**A comparison of formation energy, Young's modulus and density for crystals of space group Pm that contain antimony**

The 13 crystals of space group Pm that contain antimony in the table below are compared by their formation energy, Young's modulus and density, which were computed with SevenNet at the SevenNet-l3i5 level. The mean atomic mass is included for comparison, and it is obtained from the chemical formula rather than from the calculations.

| crystal | formation energy (eV/atom) | Young's modulus (GPa) | mean atomic mass (u) | density (g/cm³) |
|---|---|---|---|---|
| MnCoBiSb3 | −0.05 | 62.52 | 114.7 | 8.47 |
| HfTa3Mn2Sb2 | −0.06 | 100.75 | 134.3 | 12.39 |
| Hf2Ta3MnSb2 | −0.13 | 124.46 | 149.8 | 13.02 |
| Ga4In2Sb5P | −0.16 | 47.35 | 95.7 | 5.28 |
| AlGa2In5Sb5P3 | −0.17 | 50.99 | 90.1 | 4.97 |
| AlGaSb2N4 | −0.18 | 91.25 | 49.5 | 5.49 |
| Al2GaIn5Sb5P3 | −0.18 | 52.12 | 87.5 | 4.82 |
| Al3In5Sb5P3 | −0.19 | 52.68 | 84.8 | 4.68 |
| In6SbAs3P2 | −0.21 | 59.33 | 91.4 | 5.13 |
| Ga4In4SbAs6P | −0.24 | 63.42 | 83.8 | 5.14 |
| Li2Zn2GaSb | −0.28 | 33.41 | 56.0 | 5.00 |
| Al5GaSb3As3 | −0.29 | 61.08 | 66.2 | 4.05 |
| BaNa4SrCd2Sb4 | −0.63 | 17.97 | 85.7 | 4.60 |

The two ends of the range of Young's modulus are Hf2Ta3MnSb2, with the highest Young's modulus of 124.46 GPa, and BaNa4SrCd2Sb4, with the lowest Young's modulus of 17.97 GPa. In most cases, the crystals with a higher density are also the ones whose Young's modulus is higher, so the two properties tend to rise together. Ga4In2Sb5P does not follow this trend, however: its density is higher than that of Al5GaSb3As3 (5.28 g/cm³ against 4.05 g/cm³), yet its Young's modulus, 47.35 GPa, is lower than the 61.08 GPa of Al5GaSb3As3. The 3 crystals that contain manganese have a mean Young's modulus of 95.91 GPa, compared with 52.96 GPa for the rest.